Calculated band gaps of crystals of space group R-3m that contain nitrogen

Using VASP 6.6.1 at the LAK level, the band gaps were computed for 17 crystals of space group R-3m that contain nitrogen, and the table below reports them. The geometries entering the workflow had already been relaxed using PBEsol, not the method of the property calculations. No calculation is needed for the mean atomic mass, since it follows from the formula alone.

| crystal | mean atomic mass (u) | band gap (eV) |
|---|---|---|
| Ta5CN4 | 97 | 0.00 |
| GaIn4N5 | 60 | 1.07 |
| GaN | 42 | 1.33 |
| TiTaNb2N4 | 59 | 0.00 |
| Sc2AlInN4 | 36 | 2.04 |
| CrMoN2 | 44 | 0.00 |
| Sc3Al2N5 | 26 | 1.10 |
| Sc4GaN5 | 32 | 0.96 |
| ScAlN2 | 25 | 1.44 |
| ScGaN2 | 36 | 2.13 |
| ScInN2 | 47 | 2.54 |
| Ge3Sn3N8 | 49 | 1.23 |
| HfTaNb2N4 | 75 | 0.00 |
| Al4GaN5 | 25 | 4.28 |
| Y2Sc3N5 | 38 | 0.54 |
| ZrMoN2 | 54 | 0.00 |
| ZrHf4N5 | 88 | 0.00 |

- For most pairs of crystals in the table, the one whose band gap is larger has the lower mean atomic mass.
- One exception is ScInN2 compared with Sc3Al2N5. Although the band gap of ScInN2 is larger, at 2.54 eV against 1.10 eV, its mean atomic mass of 47 u is higher than the 26 u of Sc3Al2N5.
- The band gap grows steadily through the series ScAlN2 1.44 eV, ScGaN2 2.13 eV, ScInN2 2.54 eV, where one element is replaced by the next one down its group.